Listed below are 7 chlorine-doped crystals, each with its distance to the site's neighbours, maximum gap near the Fermi level and change in volume per atom as calculated with PBEsol in the unnamed code.

```
crystal	crystal structure	defect	mean distance to neighbours (Å)	max. gap near the Fermi level (eV)	change in volume (%)
AlInO3	R32	Cl-doped, cell of 40 atoms	2.356	2.154	4.14
Nb2O5	C2/c	Cl-doped, cell of 28 atoms	2.444	2.408	5.43
BeCd5Se3S3	P3m1	Cl-doped, cell of 48 atoms	2.723	0.443	1.18
MgZn4CdO6	Cm	Cl-doped, cell of 24 atoms	2.421	0.791	5.66
HgTe	P3_221	Cl-doped, +2.25% biaxial strain in the (0001) plane, cell of 24 atoms	2.664	0.267	0.60
Zn2GaAgSe4	I-42m	Cl-doped, cell of 32 atoms	2.623	0.553	1.14
Zn2CdS3	I-4m2	Cl-doped, cell of 30 atoms	2.618	1.455	2.13
```

With 2.723 Å, Cl-doped BeCd5Se3S3 has the largest distance to the site's neighbours in the table, and Cl-doped AlInO3 has the smallest, at 2.356 Å. As a rule, the maximum gap near the Fermi level tends to be smaller where the distance to the site's neighbours is larger. An exception appears with Cl-doped Nb2O5 and Cl-doped AlInO3. Although Cl-doped Nb2O5 has the larger distance to the site's neighbours (2.444 Å against 2.356 Å), its maximum gap near the Fermi level of 2.408 eV is larger than the 2.154 eV of Cl-doped AlInO3. Cl-doped Zn2GaAgSe4 and Cl-doped Zn2CdS3 have nearly the same distance to the site's neighbours (2.623 Å and 2.618 Å) but clearly different maximum gaps near the Fermi level (0.553 eV and 1.455 eV). On average, the distance to the site's neighbours is 2.407 Å for the 3 crystals that contain oxygen, against 2.657 Å for the rest.